For 11 crystals of space group P-4m2 that contain tellurium, the elastic constant C44 and lattice parameter a were calculated with r2SCAN, using VASP 6.6.1. The results are given in the table below.

```
crystal      C44 (GPa)  a (Å)
Hg4Te3Se            19  4.599
HgCdTe2             20  4.650
Cd4Te3Se            20  4.580
GaAgTe2             23  4.332
In3AgSb2Te2         23  4.608
TlCuTe2             24  4.475
In3AuSb2Te2         25  4.608
In3AgP2Te2          25  4.323
In3AuP2Te2          29  4.334
In3CuP2Te2          36  4.285
Al3CuAs2Te2         41  4.120
```

Crystals with a higher elastic constant C44 tend to have a smaller lattice parameter a. The tendency does not hold for every pair. For In3AuSb2Te2, the elastic constant C44 is higher than for GaAgTe2 (25 GPa and 23 GPa), but the lattice parameter a is larger (4.608 Å and 4.332 Å). For In3CuP2Te2 36 GPa, In3AgP2Te2 25 GPa, In3AuP2Te2 29 GPa, where one element is replaced by the next one down its group, the elastic constant C44 does not follow a single direction. For the 3 crystals that contain copper, the elastic constant C44 averages 34 GPa. The other crystals average 23 GPa.